Computed net spin moments per atom of crystals that contain oxygen

Here 7 crystals that contain oxygen are listed with net spin moments per atom. These values were calculated in FLEUR with PBEsol. The crystal structures had been relaxed beforehand with PBE. Mean atomic masses come from the chemical formula alone.

\begin{tabular}{lrrr}
\hline
crystal & structure & mean atomic mass (u) & net moment per atom (μB) \\
\hline
ZrMn2SnO6 & R3 & 41.58 & 1.000 \\
La2AlNiO6 & R-3 & 45.95 & 0.100 \\
MnGeO4 & Cmmm & 31.93 & 0.500 \\
NbFeSn2O6 & P4/mmm & 48.22 & 0.372 \\
Ti3NbO8 & C2/m & 30.37 & 0.019 \\
TaFeGePbO6 & F-43m & 61.26 & 0.440 \\
ErNbO4 & Cmmm & 54.03 & 0.500 \\
\hline
\end{tabular}

The net spin moment per atom does not follow the mean atomic mass in any clear way here. The net spin moment per atom is largest for ZrMn2SnO6 (1.000 μB). It is smallest for Ti3NbO8 (0.019 μB).

Calculations of this kind do not show whether all of these crystals can be made. Some of them exist only on paper.